# Maximum zone-centre phonon frequency without LO shift and density for a set of crystals of space group R3m

We calculated the maximum zone-centre phonon frequency without LO shift and density of 16 crystals of space group R3m with PET-MAD-S 1.6+D3(BJ) in UPET 0.3.1 and give the results in the table. Whether every crystal listed here can actually be made is not something these calculations tell us. Some are known only on paper.

```
crystal     max. phonon at Γ, no LO shift (cm⁻¹)  density (g/cm³)
Al2O3                                      875.5              3.8
Al4TeSe2S                                  450.9              3.5
MoTeS                                      389.8              6.8
Ga5AsP4                                    386.2              4.5
AlGaSbP                                    379.4              4.3
AlIn6As7                                   367.9              5.4
Sn2AsP                                     367.7              4.5
GaInSeS                                    308.4              4.9
BiPTe2Se                                   293.5              6.8
MgHgTeSe                                   255.1              5.9
ScBi2SbTe6                                 228.0              6.8
BiAsTeSe2                                  212.9              6.9
SbAsTe2Se                                  205.2              6.1
BiSb3Te5Se                                 186.5              6.7
Hg2TeSe                                    162.9              7.9
Cd3Hg2Te5                                  157.5              6.6
```

On the whole, the density falls as the maximum zone-centre phonon frequency without LO shift rises: where the maximum zone-centre phonon frequency without LO shift is higher, the density tends to be lower. MoTeS and GaInSeS go the other way. Although the maximum zone-centre phonon frequency without LO shift of MoTeS is higher (389.8 cm⁻¹ versus 308.4 cm⁻¹), its density of 6.8 g/cm³ is higher than the 4.9 g/cm³ found for GaInSeS. BiPTe2Se and SbAsTe2Se also go against the trend. BiPTe2Se has the higher maximum zone-centre phonon frequency without LO shift (293.5 cm⁻¹ against 205.2 cm⁻¹), yet its density is higher (6.8 g/cm³ against 6.1 g/cm³).